The table lists density of states near the Fermi level and lattice parameter b for 6 crystals of space group Cmmm that contain aluminium, calculated with SCAN in VASP.

| crystal | DOS within 0.2 eV of the Fermi level (states/eV per atom) | b (Å) |
|---|---|---|
| AlWSe4 | 0.6 | 8.888 |
| TiNbAl6 | 0.3 | 8.581 |
| TiTaAl6 | 0.3 | 8.536 |
| TiAl6Mo | 0.2 | 8.411 |
| TiAl6W | 0.2 | 8.375 |
| AlWO4 | 0.1 | 6.629 |

Where the lattice parameter b is larger, the density of states near the Fermi level is usually higher too.